Calculations with LDA in SIESTA 5.4.2 gave the mean nearest-neighbour distance, band gap, density and formation energy listed here for 8 crystals of space group C2.

```
crystal        mean nearest-neighbour distance (Å)  band gap (eV)  density (g/cm³)  formation energy (eV/atom)
ScInSi2O7                                   1.7102            3.6              4.3                       −3.06
Zn2Cd4TeS5                                  2.4184            1.1              5.1                       −0.65
Mg2Ag4SiGeTe8                               2.6319            0.3              5.6                       −0.11
LiSbTe2                                     2.9426            0.3              5.8                       −0.43
AgWP2Se6                                    2.3234            0.0              6.0                       −0.01
AlIn3As2N2                                  2.1438            0.0              6.0                       −0.40
Ti2CuW3                                     2.5952            0.0             13.2                        0.21
Ga2In8As8PN                                 2.4614            0.0              5.7                       −0.20
```

Where the formation energy was higher, the band gap was usually smaller. One exception was Mg2Ag4SiGeTe8: its formation energy was higher than that of AlIn3As2N2 (−0.11 eV/atom against −0.40 eV/atom), yet its band gap was larger (0.3 eV against 0.0 eV). The mean formation energy was −1.22 eV/atom for the 3 crystals that contain indium, against −0.20 eV/atom for the rest. The lowest formation energy in the table belonged to ScInSi2O7 (−3.06 eV/atom), the highest to Ti2CuW3 (0.21 eV/atom).

Measured band gaps are usually larger than those obtained with LDA. With LDA, volumes tend to come out slightly too small and densities correspondingly slightly too high.